Calculated maximum zone-centre phonon frequency without LO shift, minimum optical phonon frequency and volume per atom for crystals that contain antimony

For 13 crystals that contain antimony the maximum zone-centre phonon frequency without LO shift, minimum optical phonon frequency and volume per atom were computed with LDA, using VASP, and the results are listed below. Keep in mind that the average atomic mass is simply worked out from the formula and involves no calculation of the crystal.

\begin{tabular}{lrrrrr}
\hline
crystal & structure & max. phonon at Γ, no LO shift (cm⁻¹) & min. optical phonon at Γ (cm⁻¹) & mean atomic mass (u) & volume per atom (Å³) \\
\hline
Ca3SbN & Pm-3m & 328.74 & 116.38 & 51.20 & 21.450 \\
KMgSb & P4/nmm & 271.95 & 77.33 & 61.72 & 29.911 \\
TaSbO5 & Pm & 904.70 & 69.94 & 54.67 & 13.534 \\
AlGaSbP & P3m1 & 385.38 & 60.22 & 62.36 & 23.784 \\
AlGa3SbAs3 & Pmm2 & 367.96 & 56.98 & 72.83 & 23.613 \\
Ga2InSb3 & Imm2 & 219.43 & 44.84 & 103.26 & 29.667 \\
GaIn2Sb3 & Imm2 & 211.29 & 42.16 & 110.77 & 31.642 \\
Al5InSb6 & P31m & 318.87 & 40.86 & 81.69 & 29.496 \\
Al6SbAs5 & P3m1 & 386.38 & 39.25 & 54.86 & 23.482 \\
SnSb2Te4 & R-3m & 165.59 & 38.59 & 124.66 & 30.802 \\
In5SbAs2P2 & I-4m2 & 307.81 & 33.36 & 90.77 & 27.538 \\
AlSb2As3 & P3m1 & 378.69 & -27.62 & 82.54 & 27.984 \\
GeBiSbSe4 & I-4m2 & 136.22 & -109.60 & 102.75 & 25.771 \\
\hline
\end{tabular}

If you compare volumes per atom and mean atomic masses, the crystals with the larger volumes per atom mostly also have the higher mean atomic masses. KMgSb and GeBiSbSe4 are a case where the trend breaks. Although KMgSb has the larger volume per atom, at 29.911 Å³ versus 25.771 Å³, its mean atomic mass is lower, at 61.72 u versus 102.75 u. KMgSb and Ga2InSb3 have nearly the same volume per atom (29.911 Å³ and 29.667 Å³), but their mean atomic masses differ clearly, at 61.72 u and 103.26 u. If you see a negative number among the phonon frequencies, read it as an imaginary frequency. That tells you the structure is not stable as it stands.